For 8 crystals of the Cu3Au type, the shear modulus, elastic constant C12 and density of states near the Fermi level given below were calculated with PBEsol using VASP.

```
crystal  shear modulus (GPa)  C12 (GPa)  DOS within 0.2 eV of the Fermi level (states/eV per atom)
LiAu3                     35     114.98                                                        0.3
InAu3                     18     133.37                                                        0.3
AlAu3                     26     149.53                                                        0.3
GaAu3                     12     141.48                                                        0.4
MnZn3                     60      78.37                                                        0.5
ZrIn3                     22      74.53                                                        0.6
Ti3Hg                     54     102.87                                                        1.2
CeSn3                     39      53.07                                                        1.3
```

- Down the group the density of states near the Fermi level neither rises nor falls steadily: AlAu3 0.3 states/eV per atom, GaAu3 0.4 states/eV per atom, InAu3 0.3 states/eV per atom.
- A higher elastic constant C12 tends to go with a lower density of states near the Fermi level.
- The tendency does not hold for GaAu3 and LiAu3: the elastic constant C12 of GaAu3 is higher (141.48 GPa against 114.98 GPa), while its density of states near the Fermi level is higher (0.4 states/eV per atom against 0.3 states/eV per atom).
- Crystals that contain gold, 4 in number, average a density of states near the Fermi level of 0.3 states/eV per atom, the others 0.9 states/eV per atom.